### Maximum atomic spin moment and volume per atom of crystals that contain antimony

Here are 7 crystals that contain antimony, and for each one we've got the maximum atomic spin moment and volume per atom, computed with PBEsol using the unnamed plane-wave code.

| crystal | structure | max. spin moment of an atom (μB) | volume per atom (Å³) |
|---|---|---|---|
| Eu3Sb5O12 | I-43m | 6.008 | 15.9 |
| MnPd2Sb | Heusler | 3.929 | 16.1 |
| Y2AlFe2Sb | Amm2 | 1.699 | 19.3 |
| TiGa2InSb4 | Pmm2 | 0.725 | 30.6 |
| Sr2Mn2ZnSb3 | I4mm | 3.111 | 25.5 |
| Ba2Mn2Sb2O | P6_3/mmc | 3.495 | 26.2 |
| TbNiSb | half-Heusler | 5.899 | 20.5 |

The largest volume per atom in the table belongs to TiGa2InSb4, at 30.6 Å³, and the smallest to Eu3Sb5O12, at 15.9 Å³. Volume per atom and maximum atomic spin moment mostly pull in opposite directions in this table. One exception is Ba2Mn2Sb2O against Y2AlFe2Sb: Ba2Mn2Sb2O has the larger volume per atom (26.2 Å³ versus 19.3 Å³), but its maximum atomic spin moment is larger, 3.495 μB versus 1.699 μB.